Crystals that contain bismuth: mean nearest-neighbour distance and formation energy

Below you'll find mean nearest-neighbour distance and formation energy for 11 crystals that contain bismuth. These are calculated values (LDA, run in SIESTA). The mean atomic mass isn't a calculated result. It follows directly from the formula.

| crystal | structure | mean nearest-neighbour distance (Å) | formation energy (eV/atom) | mean atomic mass (u) |
|---|---|---|---|---|
| RuBiO3 | R3m | 2.05 | -1.21 | 72 |
| Sr2CaBi2 | P-3m1 | 3.28 | -0.96 | 127 |
| SrMg2Bi2 | P-3m1 | 3.00 | -0.67 | 111 |
| ScGe2BiTe5 | R3m | 2.88 | -0.42 | 115 |
| RbBi2 | cubic Laves | 3.55 | -0.37 | 168 |
| KBi2 | cubic Laves | 3.52 | -0.34 | 152 |
| SnBi2Te4 | R-3m | 3.09 | -0.25 | 150 |
| InBiTe3 | R3m | 3.00 | -0.24 | 141 |
| Pt2Bi2Te5 | P-3m1 | 2.86 | -0.16 | 161 |
| Ga4BiSb3 | P-43m | 2.65 | -0.08 | 107 |
| AuBiNCl | R3m | 2.51 | 0.22 | 114 |

Of all the crystals listed, RbBi2 has the largest mean nearest-neighbour distance and RuBiO3 the smallest mean nearest-neighbour distance: 3.55 Å and 2.05 Å, respectively. There is a general tendency for the mean nearest-neighbour distance to be larger where the mean atomic mass is higher, with some exceptions. One exception is Pt2Bi2Te5 compared with Sr2CaBi2: the mean atomic mass of Pt2Bi2Te5 is higher (161 u against 127 u), but its mean nearest-neighbour distance is smaller, at 2.86 Å against 3.28 Å.